# Calculated volume per atom, Fermi velocity, formation energy and Drude plasma energy, crystals that contain zirconium

The table lists the volume per atom, Fermi velocity, formation energy and Drude plasma energy of 7 crystals that contain zirconium. All values were calculated with PBEsol in GPAW 26.7.0.

```
crystal          volume per atom (Å³)  mean Fermi velocity (×10⁵ m/s)  formation energy (eV/atom)  Drude plasma energy (eV)
ZrTaCN (R3m)                     11.4                           7.675                      -1.237                       6.8
ZrTiSi2 (P2/m)                   15.8                           4.115                      -0.629                       4.6
Zr2Cd (I4/mmm)                   21.2                           3.612                      -0.152                       4.3
ZrAlCuAg (P4mm)                  16.2                           4.443                      -0.211                       5.0
ZrTiC2 (P2/m)                    11.6                           4.559                      -0.060                       4.1
ZrHfCN (P4/mmm)                  12.0                           8.537                      -1.494                       6.3
ZrNi (Cmcm)                      16.1                           3.135                      -0.486                       3.7
```

The Drude plasma energy was highest for ZrTaCN and lowest for ZrNi, with values of 6.8 eV and 3.7 eV. Where the Drude plasma energy was higher, the Fermi velocity was mostly higher too. An example that did not follow was ZrTiSi2 against ZrTiC2. The Drude plasma energy was 4.6 eV for ZrTiSi2 and 4.1 eV for ZrTiC2, yet the Fermi velocity of ZrTiSi2 (4.115 ×10⁵ m/s) was lower than that of ZrTiC2 (4.559 ×10⁵ m/s). The 3 crystals that contain carbon had a mean Drude plasma energy of 5.7 eV, the others one of 4.4 eV.